A comparison of density and mean nearest-neighbour distance for crystals that contain zirconium

Using LDA in SIESTA, the density and mean nearest-neighbour distance were calculated for 13 crystals that contain zirconium, and these values make up the table below. Unlike the other columns, the mean atomic mass was not calculated but taken from the formula of each crystal.

| crystal | structure | density (g/cm³) | mean nearest-neighbour distance (Å) | mean atomic mass (u) |
|---|---|---|---|---|
| ZrHfSe4 | C2/m | 6.880 | 2.6467 | 98 |
| ZrSi2 | Fddd | 5.097 | 2.6317 | 49 |
| ZrAlInNi2 | Cmmm | 7.603 | 2.5532 | 70 |
| ZrSnS4 | P2/m | 4.421 | 2.5461 | 56 |
| ZrGeSnC | P3m1 | 6.222 | 2.3359 | 74 |
| SrZrO3 | cubic perovskite | 5.468 | 2.2195 | 45 |
| ZrNbPb2O6 | P4/mmm | 8.561 | 2.1802 | 69 |
| ZrHf2W2N5 | Imm2 | 13.750 | 2.1669 | 89 |
| ZrVC | R3m | 6.425 | 2.1034 | 51 |
| ZrO2 | Pca2_1 | 6.182 | 2.0584 | 41 |
| LiZr2BiO6 | C2/m | 6.107 | 2.0076 | 49 |
| Zr3Si3N8 | R-3m | 5.161 | 1.8870 | 34 |
| ZrSi2O6 | C222 | 2.685 | 1.6513 | 27 |

In most cases, the crystals with a higher mean atomic mass are also the ones whose density is higher, so the two properties tend to rise together. Not all crystals fit this pattern, as the case of ZrSnS4 and ZrO2 shows: the mean atomic mass of ZrSnS4 is higher (56 u against 41 u), while its density is lower (4.421 g/cm³ against 6.182 g/cm³). Since the atoms of ZrSnS4 take up more room than those of ZrO2 (21.2 Å³ against 11.0 Å³), it ends up less dense despite its heavier atoms. Density being mean atomic mass over volume per atom, this difference in volume accounts for the result.